Calculations with PET-OMat-S in UPET yield the distance to the site's neighbours, change in volume per atom and substitution energy of the 9 point defects in crystals that contain nitrogen in the table.

<table>
<tr><th>crystal</th><th>crystal structure</th><th>defect</th><th>mean distance to neighbours (Å)</th><th>change in volume (%)</th><th>substitution energy (eV)</th></tr>
<tr><td>Ga3In2AsN4</td><td>P1</td><td>Be-doped, cell of 30 atoms</td><td>1.819</td><td>-2.40</td><td>0.195</td></tr>
<tr><td>Al2Ga3InN6</td><td>P-4m2</td><td>Zn-doped, cell of 48 atoms</td><td>2.052</td><td>-0.92</td><td>0.273</td></tr>
<tr><td>HfTiN2</td><td>Pmmm</td><td>C-doped, +0.5% biaxial strain in the (100) plane, cell of 32 atoms</td><td>2.161</td><td>0.20</td><td>1.445</td></tr>
<tr><td>MoN</td><td>Amm2</td><td>Nb-doped, −3% biaxial strain in the (10-10) plane, cell of 32 atoms</td><td>2.170</td><td>0.30</td><td>-1.282</td></tr>
<tr><td>ScAl2InN4</td><td>I-4</td><td>Pb-doped, cell of 32 atoms</td><td>2.269</td><td>1.07</td><td>1.993</td></tr>
<tr><td>ZrTi2N3</td><td>P-3m1</td><td>Nb-doped, cell of 24 atoms</td><td>2.211</td><td>1.13</td><td>1.523</td></tr>
<tr><td>Ti2InN</td><td>P6_3/mmc</td><td>Sn-doped, cell of 32 atoms</td><td>2.520</td><td>2.79</td><td>4.050</td></tr>
<tr><td>ZrHfCN</td><td>R3m</td><td>P-doped, cell of 32 atoms</td><td>2.461</td><td>3.16</td><td>2.854</td></tr>
<tr><td>Si3N4</td><td>P6_3/m</td><td>Ce-doped, cell of 28 atoms</td><td>2.134</td><td>6.64</td><td>2.689</td></tr>
</table>

The substitution energy and the change in volume per atom tend to increase together across the table. An exception is Zn-doped Al2Ga3InN6: its substitution energy is higher than that of Nb-doped MoN (0.273 eV against -1.282 eV), yet its change in volume per atom is smaller (-0.92 % against 0.30 %). The substitution energy of Sn-doped Ti2InN, 4.050 eV, is the highest in the table, and that of Nb-doped MoN, -1.282 eV, is the lowest. Each defect is neutral, and its energy refers to exchange of atoms with the pure elements.